Here you find calculated effective hole mass and band gap for 11 crystals of four elements. The method is AM05, and the program is SIESTA. Before these calculations, the structures were relaxed with a different method, PBEsol.

| crystal | hole mass (mₑ) | band gap (eV) |
|---|---|---|
| AlGa2In3N6 (P31m) | 0.28 | 0.67 |
| Sr2NbGaO6 (P4/mmm) | 1.27 | 0.71 |
| SrSn2PbO6 (I-42m) | 1.36 | 1.37 |
| Mg4TeSe2S (P3m1) | 0.52 | 1.56 |
| HfTiPb2O6 (P4/mmm) | 0.43 | 1.65 |
| Si2GeSnO8 (Imm2) | 1.32 | 2.34 |
| LuV2BiO8 (I-4) | 1.45 | 2.34 |
| HfSi2GeO8 (Imm2) | 1.59 | 2.51 |
| BaNa3LuSe4 (P-43m) | 1.16 | 2.52 |
| TiGeN2O (Cc) | 1.86 | 2.53 |
| LuAlGa2O6 (R3) | 1.98 | 3.11 |

The effective hole mass spans from 0.28 mₑ for AlGa2In3N6 to 1.98 mₑ for LuAlGa2O6. Crystals with a larger effective hole mass tend to have a larger band gap as well. Take Sr2NbGaO6 and HfTiPb2O6. The effective hole mass of Sr2NbGaO6 is larger (1.27 mₑ vs. 0.43 mₑ), but its band gap is smaller (0.71 eV vs. 1.65 eV). This goes against the trend. 8 crystals in the table contain oxygen. Their mean effective hole mass is 1.41 mₑ. For the others, the mean is 0.65 mₑ.

With AM05, calculated band gaps usually fall below measured ones.